Surface energy and mean nearest-neighbour distance of films with (0001) faces

We calculated the surface energy and mean nearest-neighbour distance of 12 films with (0001) faces with PET-MAD-S 1.6+D3(BJ), using UPET 0.3.1. The results are given in the table.

| crystal | crystal structure | film | surface energy (J/m²) | mean nearest-neighbour distance (Å) |
|---|---|---|---|---|
| MoSn2(0001) | P6_222 | 9.9 Å | 1.39 | 2.798 |
| In2S3(0001) | R-3c | 11.6 Å | 0.34 | 2.553 |
| WSi2(0001) | P6_222 | 11.0 Å | 2.30 | 2.512 |
| LuF3(0001) | P-3c1 | 6.8 Å | 0.79 | 2.234 |
| Sc2O3(0001) | P-3m1 | 11.1 Å | 0.91 | 2.103 |
| Rh2O3(0001) | R-3c | 6.9 Å | 1.97 | 1.960 |
| Ga2O3(0001) | R-3c | 11.2 Å | 1.45 | 1.878 |
| AlGaO3(0001) | R-3 | 8.8 Å | 1.47 | 1.846 |
| Ge3N4(0001) | P6_3/m | 4.6 Å | 2.49 | 1.778 |
| Al2O3(0001) | R-3c | 4.3 Å | 2.19 | 1.734 |
| B6P(0001) | R-3m | 7.9 Å | 3.39 | 1.722 |
| Si3N4(0001) | P6_3/m | 4.4 Å | 3.34 | 1.659 |

There is a tendency for the mean nearest-neighbour distance to decrease as the surface energy increases. WSi2(0001) and Ga2O3(0001) go against this tendency. The surface energy of WSi2(0001) is higher (2.30 J/m² against 1.45 J/m²), yet its mean nearest-neighbour distance is larger (2.512 Å against 1.878 Å). The surface energy is highest for B6P(0001) and lowest for In2S3(0001).